**Elastic constant C44, Poisson's ratio and elastic constant C11 in a set of crystals of space group I-4m2 that contain phosphorus**

The values in the following table are elastic constant C44, Poisson's ratio and elastic constant C11 for 8 crystals of space group I-4m2 that contain phosphorus, all computed with PET-OMAD-S in UPET 0.3.1.

```
crystal   C44 (GPa)  Poisson's ratio  C11 (GPa)
Ga2BP3           75            0.250        190
Al3AsP2          53            0.280        140
Ga2In3P5         44            0.288        124
GaIn2P3          45            0.287        122
AlIn4P5          44            0.295        119
Ga3BiP2          41            0.290        101
In3As2P          36            0.294         98
In2BSb2P         37            0.311         95
```

On the whole, the elastic constant C11 falls as the Poisson's ratio rises: where the Poisson's ratio is higher, the elastic constant C11 is mostly lower. Compare Ga2In3P5 and GaIn2P3: Poisson's ratio 0.288 and 0.287, elastic constant C11 124 GPa and 122 GPa. Here the crystal with the higher Poisson's ratio has the higher elastic constant C11, against the trend. For the 5 entries that contain indium, the mean Poisson's ratio is 0.295. The remaining entries give 0.273.